This entry covers 14 point defects in crystals that contain silver. Their density of states near the Fermi level and maximum atomic spin moment were calculated with PBEsol, using GPAW.

```
crystal,crystal structure,defect,DOS within 0.4 eV of the Fermi level (states/eV per atom),max. spin moment of an atom (μB)
MnAg2SiO4,P-3m1,"25% Pb, +3% biaxial strain in the (0001) plane",0.243,2.602
Cr2AgTe4,spinel,"Li-doped, cell of 28 atoms",0.336,2.725
Cu2AgPt,Pmm2,25% Mn,0.400,3.582
Al2CoAg,P4/mmm,"25% Ni, −3% biaxial strain in the (001) plane",0.419,0.367
Al4Co2NiAg,Pmmm,25% Au,0.451,0.665
Al4Co2AgRu,R-3m,"Au-doped, cell of 32 atoms",0.498,0.378
FeAgO2,R-3m,25% Mn,0.536,2.395
Al3CoAg2,P3m1,"Co-on-Ag antisite (next to 6 Ag, 3 Al and 3 Co), cell of 24 atoms",0.643,1.123
TiAl4Ag2Mo,P4/mmm,"W-doped, cell of 32 atoms",0.654,0.793
TiAlCoAg,P4mm,"Hf-doped, −3.6% biaxial strain in the (001) plane, cell of 32 atoms",0.743,0.015
AlCoAg,P3m1,"Pb-doped, cell of 27 atoms",0.786,1.161
CoCu2Ag,Pmm2,25% Li,0.798,1.513
Fe2Co3Ag3,P4mm,25% Ni,0.846,2.832
CoCuAg2,Cm,"Cu vacancy (next to 5 Ag, 2 Co and 5 Cu), cell of 23 atoms",0.943,1.737
```

The maximum atomic spin moment is largest for Cu2AgPt with 25% Mn, with 3.582 μB. It is smallest for Hf-doped TiAlCoAg, with 0.015 μB. No clear link between maximum atomic spin moment and density of states near the Fermi level appears here. The mean maximum atomic spin moment is 0.643 μB for the 7 crystals that contain aluminium. It is 2.484 μB for the remaining ones.